For 14 crystals of three elements, the table gives the densities of states near the Fermi level as obtained from optB88-vdW calculations carried out with CP2K. These calculations start from structures relaxed with r2SCAN, not with the method used for the properties themselves. Unlike the other columns, the mean atomic mass needs no calculation. It is fixed by the formula alone.

```
crystal,structure,mean atomic mass (u),DOS within 0.2 eV of the Fermi level (states/eV per atom)
SrNbO3,cubic perovskite,45.7,0.25
TiNb3N4,Pmm2,47.8,0.39
Ga2GeS4,I-4m2,48.6,0.22
TaV2N3,Cm,54.1,0.13
TaV2N3,R32,54.1,0.12
VWSi4,Cmmm,57.9,0.32
Al2RhIr,P4/mmm,87.3,0.28
SrCu2Sb2,P4/nmm,91.6,0.32
GaWP,C2,94.8,0.29
ZnPtSi,half-Heusler,96.2,0.39
Hf2Ta3N5,Amm2,97.0,0.47
Ta3W2N5,Amm2,98.1,0.36
Ga3In2Sb5,R3m,104.8,0.04
AlCuPt2,P4/mmm,120.2,0.19
```

The highest density of states near the Fermi level in the table belongs to Hf2Ta3N5 (0.47 states/eV per atom), the lowest to Ga3In2Sb5 (0.04 states/eV per atom). If the crystals are sorted by mean atomic mass, their density of states near the Fermi level shows no clear pattern. Taking the 3 crystals that contain gallium as one group and the rest as another, the mean density of states near the Fermi level comes to 0.18 states/eV per atom and 0.29 states/eV per atom.